## Crystals of two elements: calculated formation energy, elastic constant C12, volume per atom and elastic constant C11

Here I report calculated formation energy, elastic constant C12, volume per atom and elastic constant C11 for 18 crystals of two elements. All values come from MACE-MPA-0 calculations carried out in MACE.

| crystal | formation energy (eV/atom) | C12 (GPa) | volume per atom (Å³) | C11 (GPa) |
|---|---|---|---|---|
| TaCu3 (Cu3Au type) | 0.35 | 124 | 14.0 | 135.7 |
| PrCd3 (Fm-3m) | -0.32 | 40 | 24.6 | 72.1 |
| FeCo6 (R-3m) | 0.04 | 114 | 11.1 | 311.3 |
| Cu2Si (P-62m) | -0.01 | 117 | 12.3 | 188.3 |
| CrSi2 (P6_422) | -0.32 | 84 | 11.9 | 365.0 |
| MnNi3 (Cu3Au type) | -0.13 | 144 | 11.4 | 285.9 |
| Zr3C (P6_322) | -0.42 | 88 | 18.8 | 160.2 |
| Co3Rh (Cu3Au type) | 0.05 | 144 | 12.0 | 289.8 |
| TaAs (I4_1md) | -0.49 | 154 | 17.5 | 377.7 |
| CuMo (R-3m) | 0.35 | 212 | 14.1 | 239.0 |
| InSn (CsCl type) | 0.04 | 42 | 27.3 | 38.9 |
| MoSi2 (I4/mmm) | -0.51 | 166 | 13.6 | 490.5 |
| Nb3Sb2 (R-3m) | -0.15 | 117 | 20.9 | 172.2 |
| Al4Rh (R-3m) | -0.34 | 64 | 15.5 | 146.3 |
| La4Sn3 (I-43d) | -0.79 | 15 | 33.5 | 82.3 |
| FeAu4 (R-3m) | 0.11 | 120 | 17.1 | 153.0 |
| Ga2Ge (I4/mcm) | 0.10 | 47 | 19.9 | 61.0 |
| PdIr (P4/mmm) | 0.20 | 155 | 14.7 | 444.1 |

In terms of elastic constant C12, CuMo (212 GPa) and La4Sn3 (15 GPa) mark the two ends of the set. As a rule, though not without exceptions, the crystals with a higher elastic constant C11 are also those whose elastic constant C12 is higher. An exception: CrSi2 has a higher elastic constant C11 than TaCu3 (365.0 GPa against 135.7 GPa), yet its elastic constant C12 of 84 GPa is lower than the 124 GPa of TaCu3. Averaged over the 3 crystals that contain copper, the elastic constant C12 is 151 GPa. The remaining crystals average 100 GPa.